## Table of bulk modulus, elastic constant C44 and mean nearest-neighbour distance for crystals that contain copper

Here we look at 11 crystals that contain copper. Their bulk modulus, elastic constant C44 and mean nearest-neighbour distance were calculated with PET-OMat-S in UPET 0.3.1 and are given in the table.

```
crystal	bulk modulus (GPa)	C44 (GPa)	mean nearest-neighbour distance (Å)
Cu3AsSe4 (P-43m)	64.2	21.1	2.416
NaGa2CuTe4 (I-42m)	34.2	10.7	2.680
ScInCu2 (Heusler)	96.1	71.3	2.775
MgTiCu2O4 (P-6m2)	135.0	36.7	2.019
Cu4AgS4 (P-3m1)	79.7	9.3	2.283
AlCoCuIr (F-43m)	188.2	126.6	2.542
Li3Cu5 (P3m1)	70.7	16.5	2.577
NiCuAg4Sn2 (P-4m2)	85.8	31.4	2.781
CoNi2Cu2Rh (P3m1)	181.0	66.8	2.508
TiCu2Au (P4/mmm)	135.5	73.9	2.662
AlGaCu2Rh2Ru2 (P4mm)	188.9	116.1	2.573
```

On the whole, the elastic constant C44 goes up with the bulk modulus: where the bulk modulus is higher, the elastic constant C44 tends to be higher too. Cu4AgS4 and Cu3AsSe4 go against this. Although Cu4AgS4 has the higher bulk modulus of the two, 79.7 GPa against 64.2 GPa, its elastic constant C44 is lower, 9.3 GPa against 21.1 GPa. AlCoCuIr has the highest elastic constant C44 here, 126.6 GPa, while Cu4AgS4 has the lowest elastic constant C44, 9.3 GPa.